## Table of bulk modulus, minimum optical phonon frequency and transverse speed of sound for crystals of space group Pm

This entry collects bulk modulus, minimum optical phonon frequency and transverse speed of sound for 15 crystals of space group Pm. The values come from PET-OMat-S calculations carried out in UPET 0.3.1. The mean atomic mass column is derived from the formula, not from the calculations.

```
crystal      bulk modulus (GPa)  mean atomic mass (u)  min. optical phonon at Γ (cm⁻¹)  transverse speed of sound (km/s)
Zn3Pt3Sn2                  91.5                   127                            48.64                               1.5
CdHg5S6                    48.7                   109                            24.96                               1.6
CoCuAu2Pd2                146.0                   122                            63.26                               1.8
ZrNiPt2Si4                142.2                    82                            61.67                               1.9
Pd2PtRuSi4                159.0                    78                            77.81                               2.6
Ru3W3P2                   236.5                   115                            82.87                               2.6
Co2PdRuGe4                148.2                    77                            93.20                               2.7
La2ScAlO6                  88.8                    45                            80.79                               2.9
TiCoNi2Si4                143.7                    42                            85.05                               3.0
ZrHfW2Si4                 177.2                    94                            80.26                               3.0
TaSbO5                    176.3                    55                            59.16                               3.2
Ni2Ru2Si3Ge               174.5                    60                           117.24                               3.3
Co3NiSi3Ge                172.3                    49                           142.00                               3.4
ZrHfCN                    234.5                    74                            92.05                               4.0
Y3Sc4AlN8                 162.7                    37                           105.44                               4.8
```

Where the mean atomic mass is higher, the transverse speed of sound is usually lower, although the relation is not strict. The tendency does not hold for ZrHfCN and TiCoNi2Si4. Although ZrHfCN has a higher mean atomic mass (74 u, against 42 u for TiCoNi2Si4), its transverse speed of sound of 4.0 km/s is higher than the 3.0 km/s of TiCoNi2Si4. Comparing Ni2Ru2Si3Ge with La2ScAlO6 gives a further exception. Although the mean atomic mass is higher for Ni2Ru2Si3Ge (60 u) than for La2ScAlO6 (45 u), the transverse speed of sound of Ni2Ru2Si3Ge (3.3 km/s) is higher than that of La2ScAlO6 (2.9 km/s). In terms of transverse speed of sound, Y3Sc4AlN8 comes top with 4.8 km/s and Zn3Pt3Sn2 bottom with 1.5 km/s. Splitting the table, the 3 crystals that contain platinum give a mean transverse speed of sound of 2.0 km/s, while the others give 3.0 km/s.